Results for crystals that contain phosphorus: effective electron mass, effective hole mass and density

The values in this table come from PBEsol calculations in SIESTA and cover the effective electron mass, effective hole mass and density of 9 crystals that contain phosphorus.

| crystal | structure | electron mass (mₑ) | hole mass (mₑ) | density (g/cm³) |
|---|---|---|---|---|
| Ga2BAs2P | Imm2 | 0.306 | 0.2 | 4.88 |
| AlIn2AsP2 | Cm | 0.078 | 0.2 | 4.38 |
| Al4Sb2AsP | Cm | 0.334 | 0.2 | 3.74 |
| ScAl3Ga4P8 | Fmm2 | 0.536 | 0.5 | 3.20 |
| Al5As2P3 | R3m | 0.318 | 0.3 | 2.90 |
| K4CdAsP | R3m | 0.244 | 2.0 | 2.50 |
| Mg6AsP3 | R-3m | 0.272 | 0.5 | 2.33 |
| K5SrCaP3 | I-4m2 | 0.195 | 0.7 | 2.18 |
| NaLi2P | Heusler | 0.300 | 0.4 | 1.85 |

Ga2BAs2P has the highest density in the table, at 4.88 g/cm³, and NaLi2P the lowest, at 1.85 g/cm³. The table shows a tendency for the density to decrease as the effective hole mass increases.

K4CdAsP departs from this tendency: its effective hole mass is larger than that of NaLi2P (2.0 mₑ against 0.4 mₑ), yet its density is higher (2.50 g/cm³ against 1.85 g/cm³). Averaged over the 6 crystals that contain arsenic, the density is 3.46 g/cm³, compared with 2.41 g/cm³ for the rest.